Set: 6 point defects in crystals that contain gallium. Quantities: change in volume per atom and distance to the site's neighbours. Source: PBEsol calculations in GPAW 26.7.0.

| crystal | crystal structure | defect | change in volume (%) | mean distance to neighbours (Å) |
|---|---|---|---|---|
| Ga5Sb2As3 | R3m | Te-doped, cell of 30 atoms | 2.036 | 2.739 |
| AlGaInAs3 | P3m1 | Sn-doped, cell of 24 atoms | 1.206 | 2.625 |
| GaInS3 | R32 | Sn-doped, cell of 30 atoms | 0.891 | 2.629 |
| Ga4SbAs3 | P-43m | 8.33% S | 0.391 | 2.499 |
| Al4GaAs5 | Imm2 | Si-doped, cell of 30 atoms | 0.064 | 2.422 |
| Ga5SbAs4 | R3m | Zn-doped, cell of 30 atoms | -1.088 | 2.441 |

In most cases, where the distance to the site's neighbours is larger, the change in volume per atom is larger. Sn-doped GaInS3 goes against this. Its distance to the site's neighbours is larger than that of Sn-doped AlGaInAs3 (2.629 Å against 2.625 Å). Yet its change in volume per atom is smaller (0.891 % against 1.206 %). The change in volume per atom is largest for Te-doped Ga5Sb2As3 and smallest for Zn-doped Ga5SbAs4. The two values are 2.036 % and -1.088 %.